# Bulk modulus, density and volume per atom across a set of crystals of space group P6_3/mmc that contain aluminium

In the following table, 6 crystals of space group P6_3/mmc that contain aluminium are compared by their bulk modulus, density and volume per atom. These values come from calculations with SevenNet-l3i5 in SevenNet.

| crystal | bulk modulus (GPa) | density (g/cm³) | volume per atom (Å³) |
|---|---|---|---|
| Ta2Al3Pt | 186.8 | 11.22 | 15.7 |
| Ta2Al3Ni | 155.2 | 9.39 | 14.8 |
| Ta3Al3C5 | 208.4 | 9.14 | 11.3 |
| MnAlNi | 140.7 | 6.35 | 12.3 |
| Al | 75.1 | 2.72 | 16.5 |
| SrLiAl | 22.5 | 2.37 | 28.3 |

As a rough trend, the density is higher for crystals whose bulk modulus is higher. Ta3Al3C5 and Ta2Al3Pt go against this tendency. Ta3Al3C5 has the higher bulk modulus of the two (208.4 GPa against 186.8 GPa), but its density (9.14 g/cm³) is lower than that of Ta2Al3Pt (11.22 g/cm³). The highest bulk modulus is found for Ta3Al3C5 and the lowest for SrLiAl, with values of 208.4 GPa and 22.5 GPa. For the crystals that contain tantalum, 3 in total, the mean bulk modulus is 183.5 GPa. For the rest it is 79.4 GPa.